### Volume per atom, density of states near the Fermi level and formation energy of crystals of space group Cmcm

The table below lists the volume per atom, density of states near the Fermi level and formation energy of 9 crystals of space group Cmcm, calculated with optB88-vdW in CP2K 2026.2. The mean atomic mass column needs no calculation of the crystal. The formula fixes it.

\begin{tabular}{lrrrr}
\hline
crystal & volume per atom (Å³) & DOS within 0.2 eV of the Fermi level (states/eV per atom) & formation energy (eV/atom) & mean atomic mass (u) \\
\hline
Au2PbSb2 & 33.1 & 0.55 & 0.2368 & 169 \\
CaSn & 30.9 & 0.50 & -0.6622 & 79 \\
NaPdSi2 & 18.6 & 0.44 & -0.1474 & 46 \\
HgPdSi2 & 18.5 & 0.44 & 0.1173 & 91 \\
TiGe2 & 17.0 & 0.35 & -0.3131 & 64 \\
AgPdSi2 & 16.9 & 0.40 & 0.0546 & 68 \\
AuPdSi2 & 16.7 & 0.39 & 0.0446 & 90 \\
LiPdSi2 & 16.6 & 0.41 & -0.2096 & 42 \\
Al2Ru & 14.2 & 0.42 & -0.5947 & 52 \\
\hline
\end{tabular}

There is a clear tendency in the table. Crystals whose volume per atom is larger usually have a density of states near the Fermi level that is higher. One pair that goes against it is TiGe2 (volume per atom 17.0 Å³, density of states near the Fermi level 0.35 states/eV per atom) and Al2Ru (volume per atom 14.2 Å³, density of states near the Fermi level 0.42 states/eV per atom). TiGe2 has the larger volume per atom, yet its density of states near the Fermi level is lower.